Calculations with PBEsol, run in GPAW 26.7.0, supplied the density of states near the Fermi level and defect formation energy of the 6 point defects in crystals that contain oxygen collected in the table below.

| crystal | crystal structure | defect | DOS within 0.4 eV of the Fermi level (states/eV per atom) | defect formation energy (eV) |
|---|---|---|---|---|
| TiVO4 | Cmmm | Ti vacancy, cell of 23 atoms | 0.05 | 8.1 |
| Ba2ZrNbO6 | P4/mmm | Ba vacancy, cell of 29 atoms | 0.09 | 3.0 |
| Ba2TiTaO6 | P4/mmm | H interstitial, cell of 31 atoms | 0.17 | 1.7 |
| ZrTiNO | R3m | Zr vacancy, cell of 27 atoms | 0.38 | 1.1 |
| RuBiO3 | R3c | Bi-on-Ru antisite, cell of 30 atoms | 0.44 | 0.4 |
| CoO | R-3m | Co vacancy, cell of 27 atoms | 0.88 | -2.1 |

In this table, the order of the crystals by defect formation energy is precisely the opposite of their order by density of states near the Fermi level. Of all the crystals listed, the Ti vacancy in TiVO4 has the highest defect formation energy, namely 8.1 eV, and the Co vacancy in CoO the lowest, namely -2.1 eV. These are neutral defects, and their energies are measured against the pure elements with which atoms are exchanged.